## Calculated values for crystals that contain oxygen, birefringence and band gap

For 12 crystals that contain oxygen we calculated the birefringence and band gap with AK13, using VASP. The results are collected in the table below. Structural relaxation was done separately, with r2SCAN, ahead of the calculations reported here.

```
crystal	structure	birefringence, extraordinary less ordinary index	band gap (eV)
CdSiO3	R-3	0.102	3.6
Ca3HfSnO7	I4mm	0.050	4.2
BaSnO3	cubic perovskite	0.000	1.7
Ca2MgO3	P-3m1	-0.001	5.3
Ca2CdO3	P-3m1	-0.031	3.6
Ca2ZnO3	P-3m1	-0.038	4.3
HfCdO3	R-3	-0.093	4.3
HfO2	P4_2/nmc	-0.103	5.4
ZrHfO4	P-4m2	-0.124	4.8
ZrO2	P4_2/nmc	-0.143	4.5
LiAl2AgO4	P-6m2	-0.176	2.9
Al2AgAuO4	P-6m2	-0.274	0.9
```

No clear trend links birefringence to band gap in this set of crystals.